# Electron affinity, minimum direct gap, surface energy and ionisation energy of films that contain yttrium

The electron affinity, minimum direct gap, surface energy and ionisation energy given here for 10 films that contain yttrium were obtained by calculation, using LDA as implemented in Quantum ESPRESSO.

| crystal | crystal structure | film | electron affinity (eV) | minimum direct gap (eV) | surface energy (J/m²) | ionisation energy (eV) |
|---|---|---|---|---|---|---|
| YAgSe2(11-20) | P3m1 | 6.2 Å | 4.0 | 1.3 | 0.703 | 5.18 |
| YSc5N6(100) | C2/m | 9.6 Å | 3.4 | 0.5 | 3.093 | 3.63 |
| NaYAsBr(11-20) | R3m | 16.5 Å | 3.0 | 1.5 | 0.796 | 4.42 |
| YAlO3(11-20) | P3m1 | 5.0 Å | 3.0 | 3.5 | 0.664 | 6.37 |
| YSc2AlN4(11-20) | R3m | 7.9 Å | 2.9 | 0.7 | 2.666 | 3.48 |
| YScAlN3(11-20) | P3m1 | 7.9 Å | 2.8 | 0.9 | 2.459 | 3.43 |
| Y3C2Br(11-20) | P-3m1 | 7.2 Å | 2.4 | 0.5 | 1.618 | 2.87 |
| YClO(101) | P4/nmm | 13.2 Å | 2.3 | 4.4 | 1.188 | 6.45 |
| LaYSc2O6(010) | Cm | 5.1 Å | 1.8 | 2.9 | 1.510 | 4.51 |
| LaYO3(11-20) | P-3m1 | 5.6 Å | 1.7 | 2.6 | 1.462 | 4.09 |

Looking at the surface energy and the ionisation energy side by side, one tends to fall as the other rises. Not every pair follows the trend. YSc5N6(100), whose surface energy is higher than that of Y3C2Br(11-20) (3.093 J/m² versus 1.618 J/m²), has an ionisation energy of 3.63 eV, which is higher than the 2.87 eV found for Y3C2Br(11-20). The highest surface energy in the table belongs to YSc5N6(100), at 3.093 J/m². The lowest belongs to YAlO3(11-20), at 0.664 J/m².